Effective hole mass and band gap across a set of crystals that contain niobium

Using VASP 6.6.1 with LAK, I calculated the effective hole mass and band gap of 8 crystals that contain niobium, as listed below. The structures were not relaxed in these runs, as that had already been done with PBEsol. Unlike the other columns, the mean atomic mass came from the formula alone.

| crystal | structure | hole mass (mₑ) | mean atomic mass (u) | band gap (eV) |
|---|---|---|---|---|
| NbVO5 | Cm | 2.07 | 32 | 2.155 |
| Li2TaNbO6 | R-3 | 1.71 | 38 | 3.482 |
| LiNbO3 | C2/m | 1.52 | 30 | 4.149 |
| ScNbO4 | P-4m2 | 1.29 | 34 | 2.404 |
| NbGaC2 | P6_3mc | 0.75 | 47 | 0.435 |
| LiNbS3 | C2/m | 0.41 | 39 | 0.830 |
| NbBiO4 | Cmmm | 0.38 | 61 | 1.777 |
| Sr2NbBiO6 | P4/mmm | 0.21 | 57 | 0.311 |

The mean atomic mass and the effective hole mass tended to move in opposite directions: where the mean atomic mass was higher, the effective hole mass was mostly smaller. NbVO5 and LiNbO3 did not fit this. The mean atomic mass of NbVO5 was higher (32 u against 30 u), but its effective hole mass was larger, 2.07 mₑ against 1.52 mₑ. The effective hole mass ranged from 0.21 mₑ for Sr2NbBiO6 up to 2.07 mₑ for NbVO5.